### Crystals of three elements, mean nearest-neighbour distance, electronic permittivity, effective electron mass and band gap

The table lists mean nearest-neighbour distance, electronic permittivity, effective electron mass and band gap for 13 crystals of three elements, all calculated with PBEsol in VASP 6.6.1.

| crystal | mean nearest-neighbour distance (Å) | electronic relative permittivity | electron mass (mₑ) | band gap (eV) |
|---|---|---|---|---|
| MgZn2O3 (R3) | 1.97 | 4.140 | 0.222 | 1.4 |
| ZnGeO3 (R3c) | 1.90 | 4.793 | 0.222 | 1.7 |
| Rb2AgI3 (P-3m1) | 3.33 | 3.880 | 0.284 | 2.3 |
| HfSiO4 (P-4m2) | 1.88 | 4.878 | 0.333 | 2.2 |
| ZrCdO3 (R32) | 2.12 | 5.047 | 0.363 | 2.4 |
| GeSnS4 (P222_1) | 2.29 | 6.009 | 0.370 | 2.1 |
| Rb3NaBr4 (Pm-3m) | 3.35 | 2.648 | 0.386 | 3.8 |
| NaHS (Pmc2_1) | 1.84 | 2.671 | 0.422 | 3.0 |
| Li8Se3O (Pm-3m) | 2.30 | 4.301 | 0.425 | 2.3 |
| Rb4ClF3 (Pm-3m) | 2.98 | 2.181 | 0.472 | 5.1 |
| SrMgF4 (P4/nmm) | 2.30 | 2.264 | 0.522 | 5.8 |
| SiCN2 (Pmn2_1) | 1.53 | 5.685 | 0.629 | 1.4 |
| PbSO3 (P2_1/m) | 1.75 | 4.565 | 0.683 | 3.3 |

The highest electronic permittivity in the table is that of GeSnS4 (6.009), the lowest that of Rb4ClF3 (2.181). In crystals whose band gap is larger, the electronic permittivity is mostly lower.

The trend fails for ZrCdO3 and MgZn2O3. Although the band gap of ZrCdO3 is larger (2.4 eV, against 1.4 eV), its electronic permittivity is higher, at 5.047 against 4.140. Split by whether they contain rubidium: 3 crystals do, with a mean electronic permittivity of 2.903, and the rest average 4.435.